We calculate the Drude plasma energy, volume per atom and c-axis product of resistivity and mean free path of 16 crystals of space group I4/mmm with r2SCAN, running the unnamed code, and collect the results in this table.

| crystal | Drude plasma energy (eV) | volume per atom (Å³) | c-axis product of resistivity and mean free path (×10⁻¹⁶ Ω m²) |
|---|---|---|---|
| Ti2AlCu | 4.99 | 14.993 | 10.251 |
| Ta2AgRu | 5.73 | 16.291 | 9.294 |
| V2W | 7.04 | 14.066 | 6.595 |
| Ti2Pd | 4.57 | 15.925 | 14.409 |
| NiCu2Ag | 5.92 | 12.587 | 7.983 |
| Ta2Mo3 | 7.14 | 16.439 | 9.139 |
| AgPt2 | 6.02 | 15.869 | 11.809 |
| YB2 | 5.42 | 15.828 | 6.598 |
| Pd3Sn | 6.41 | 16.006 | 8.064 |
| YNi2P2 | 4.21 | 13.924 | 12.696 |
| Ti2In | 3.88 | 18.598 | 16.796 |
| HfNb2N3 | 7.41 | 11.144 | 261.922 |
| CsN2 | 3.39 | 25.839 | 12.344 |
| Ti3CN2 | 6.20 | 9.683 | 12.860 |
| W2Ge3 | 4.89 | 15.134 | 16.082 |
| Ta3Nb2 | 8.51 | 18.055 | 4.968 |

At 25.839 Å³, the volume per atom of CsN2 is the largest in the table. Ti3CN2 sits at the other end with 9.683 Å³. Across these crystals, the volume per atom and the Drude plasma energy do not relate in any obvious pattern. The volume per atom hardly separates V2W (14.066 Å³) from YNi2P2 (13.924 Å³), yet their Drude plasma energies differ clearly, at 7.04 eV and 4.21 eV.